## Notes on mean nearest-neighbour distance and maximum zone-centre phonon frequency without LO shift in crystals of space group Pmc2_1 that contain oxygen

Calculated mean nearest-neighbour distance and maximum zone-centre phonon frequency without LO shift for 12 crystals of space group Pmc2_1 that contain oxygen (PBEsol, VASP).

```
crystal  mean nearest-neighbour distance (Å)  max. phonon at Γ, no LO shift (cm⁻¹)
TiSiO4                                  1.68                               1147.05
TiWO5                                   1.81                               1018.82
HfTiO4                                  1.89                                979.78
ZnCdO2                                  2.02                                523.94
CaAlNO                                  1.94                                717.94
MgZnO2                                  1.97                                549.14
ZnInNO                                  2.03                                595.48
ZnGaNO                                  1.92                                671.79
ZnAlNO                                  1.87                                770.41
ZnGeO2                                  1.89                                656.22
TaSbO5                                  1.94                                977.22
AlCdNO                                  1.92                                738.91
```

In crystals whose maximum zone-centre phonon frequency without LO shift is higher, the mean nearest-neighbour distance is mostly smaller. Against the trend, TaSbO5 has a mean nearest-neighbour distance of 1.94 Å, larger than the 1.89 Å of ZnGeO2, even though its maximum zone-centre phonon frequency without LO shift of 977.22 cm⁻¹ is higher than the 656.22 cm⁻¹ of ZnGeO2.

Bear in mind that some of these crystals exist only on paper. Calculations like these do not show whether they can be made.